We calculated the work function and density of states near the Fermi level of 6 films with (110) faces that contain copper with rSCAN, running the calculations in GPAW 26.7.0. The table gathers the results. The structures used here were relaxed beforehand with PBE, another method.

```
crystal       crystal structure                    film  work function (eV)  DOS within 0.2 eV of the Fermi level (states/eV per atom)
ZnCu4(110)                 I4/m                  12.3 Å               4.399                                                       0.30
ZnCu(110)                     –  8 Å, Cu at the surface               4.768                                                       0.34
Zn2CuAg(110)                  –  8 Å, Ag at the surface               4.602                                                       0.36
Li2CuGe(110)              F-43m                   8.5 Å               4.100                                                       0.37
YCu(110)                      –   7 Å, Y at the surface               3.368                                                       0.82
YSc2Cu3(110)                  –  7 Å, Sc at the surface               3.595                                                       0.94
```

The largest work function belongs to ZnCu(110) (4.768 eV), the smallest to YCu(110) (3.368 eV). There is a tendency here, though not a strict law. A larger work function generally goes with a lower density of states near the Fermi level. Not every pair follows this rule. ZnCu(110) has a larger work function than ZnCu4(110) (4.768 eV against 4.399 eV), yet its density of states near the Fermi level is higher: 0.34 states/eV per atom against 0.30 states/eV per atom. A mean work function of 4.590 eV for the 3 crystals that contain zinc stands against 3.688 eV for all the others.